Calculated formation energy, lattice parameter b and volume per atom of crystals of space group Pm that contain selenium

The formation energy, lattice parameter b and volume per atom of 10 crystals of space group Pm that contain selenium are given below. These values come from calculations with optB88-vdW in CP2K 2026.2.

```
crystal      formation energy (eV/atom)  b (Å)  volume per atom (Å³)
Pb4TeSeS2                       -0.6300   4.42                 31.97
GeSnTeSe                        -0.2837   4.22                 30.63
GeSnSeS                         -0.4510   4.00                 26.16
Ta3WTe7Se                       -0.3177   3.60                 27.19
HfTaSe2S2                       -1.3465   3.55                 22.17
ReW3Te6Se2                      -0.0680   3.51                 26.37
NbW3Te6Se2                      -0.1951   3.51                 26.48
NbMoSe2S2                       -0.9509   3.36                 20.44
HfWMo2Se3S5                     -1.0129   3.32                 20.25
Re2W2TeSe7                      -0.2491   3.32                 21.98
```

The lattice parameter b and the volume per atom go roughly hand in hand here. A larger lattice parameter b generally comes with a larger volume per atom. An example against the trend is GeSnSeS compared with NbW3Te6Se2. With 4.00 Å against 3.51 Å, GeSnSeS has the larger lattice parameter b. Its volume per atom, however, is smaller: 26.16 Å³ against 26.48 Å³.